The table below lists the net spin moment per atom and density of states near the Fermi level of 9 crystals that contain titanium. All values were calculated with WC in SIESTA. All structures were taken from an earlier relaxation with PBE.

```
crystal            net moment per atom (μB)  DOS within 0.2 eV of the Fermi level (states/eV per atom)
TiAl4Co2Mo (Pmm2)                     0.194                                                       0.90
TiFeSb4 (I422)                        0.386                                                       0.72
Zr2TiSe6 (Immm)                       0.065                                                       0.59
TiRuO4 (Cmmm)                         0.176                                                       0.58
TiTaO4 (Cmmm)                         0.107                                                       0.53
TiVO4 (I-4m2)                         0.165                                                       0.53
LuScTi2O6 (P-3m1)                     0.062                                                       0.49
TiVO4 (Imm2)                          0.166                                                       0.45
Zr2TiS6 (Immm)                        0.032                                                       0.45
```

The 5 crystals that contain oxygen have a mean density of states near the Fermi level of 0.52 states/eV per atom, compared with 0.67 states/eV per atom for the remaining crystals. In most cases, a larger net spin moment per atom goes together with a higher density of states near the Fermi level. A comparison of TiVO4 (Imm2) with Zr2TiSe6 runs against this tendency: TiVO4 (Imm2) has a larger net spin moment per atom (0.166 μB against 0.065 μB), and yet its density of states near the Fermi level, 0.45 states/eV per atom, is lower than the 0.59 states/eV per atom of Zr2TiSe6.